Bulk modulus, maximum zone-centre phonon frequency without LO shift, Young's modulus and minimum optical phonon frequency across a set of crystals of space group Imm2

The table lists bulk modulus, maximum zone-centre phonon frequency without LO shift, Young's modulus and minimum optical phonon frequency for 12 crystals of space group Imm2. All values were calculated with PET-OMat-S in UPET.

| crystal | bulk modulus (GPa) | max. phonon at Γ, no LO shift (cm⁻¹) | Young's modulus (GPa) | min. optical phonon at Γ (cm⁻¹) |
|---|---|---|---|---|
| GaIn2SbAs2 | 47.0 | 230.76 | 66 | 52 |
| Nb2GeS | 161.9 | 340.51 | 202 | 136 |
| Cd2HgSe2S | 45.6 | 250.81 | 40 | 28 |
| Ti2Mo2CN | 184.1 | 651.70 | 182 | 157 |
| BeHg2Te3 | 38.9 | 425.13 | 46 | 24 |
| CoNiMoSi6 | 149.5 | 398.32 | 145 | 116 |
| TiTa3NbC5 | 299.5 | 633.67 | 440 | 88 |
| HfNb2CN2 | 270.1 | 637.81 | 348 | 107 |
| Nb3CrN4 | 289.2 | 672.55 | 449 | 174 |
| GaIn4As2P3 | 56.2 | 315.41 | 78 | 46 |
| GeSn3C2 | 81.4 | 535.24 | 118 | 71 |
| In5As2P3 | 53.4 | 313.49 | 74 | 48 |

As a rule, the Young's modulus is higher in crystals whose minimum optical phonon frequency is higher. Compare Ti2Mo2CN with TiTa3NbC5. The minimum optical phonon frequency is 157 cm⁻¹ for Ti2Mo2CN and 88 cm⁻¹ for TiTa3NbC5, so it is higher for Ti2Mo2CN. The Young's modulus is 182 GPa for Ti2Mo2CN and 440 GPa for TiTa3NbC5, which is lower for Ti2Mo2CN. The minimum optical phonon frequency ranges from 24 cm⁻¹ for BeHg2Te3 to 174 cm⁻¹ for Nb3CrN4.